For 10 films with (100) faces, the table reports the mean nearest-neighbour distance and density of states near the Fermi level. All entries come from PBEsol calculations that we run in the unnamed plane-wave code.

```
crystal             crystal structure                     film  mean nearest-neighbour distance (Å)  DOS within 0.2 eV of the Fermi level (states/eV per atom)
Ge4Sn3Pb(100)                       –  11 Å, Pb at the surface                               2.7248                                                       0.39
Hf3Ge2(100)                    P4/mbm                    7.1 Å                               2.6807                                                       1.11
TaPd8(100)                     I4/mmm                    4.1 Å                               2.6419                                                       1.32
TaNbSe8(100)                     P422                   17.7 Å                               2.5702                                                       0.28
Hf2Ti2PdSi6Ge(100)                  –   9 Å, Pd at the surface                               2.5311                                                       0.56
ThCu2Ge2(100)                       –   8 Å, Cu at the surface                               2.5289                                                       0.50
CoCu2(100)                       C2/m                   18.4 Å                               2.4485                                                       0.98
Pt2SiGe(100)                   Pmn2_1                    3.6 Å                               2.4379                                                       0.50
AlCoAg(100)                      I4mm                    5.8 Å                               2.4331                                                       1.11
Cu2PS4(100)                     I-42m                   13.3 Å                               2.1042                                                       0.85
```

TaPd8(100) has the highest density of states near the Fermi level in the table (1.32 states/eV per atom), and TaNbSe8(100) has the lowest density of states near the Fermi level (0.28 states/eV per atom). No systematic connection between mean nearest-neighbour distance and density of states near the Fermi level appears in these data. Pt2SiGe(100) and AlCoAg(100) show that a similar mean nearest-neighbour distance (2.4379 Å, 2.4331 Å) does not imply a similar density of states near the Fermi level (0.50 states/eV per atom, 1.11 states/eV per atom).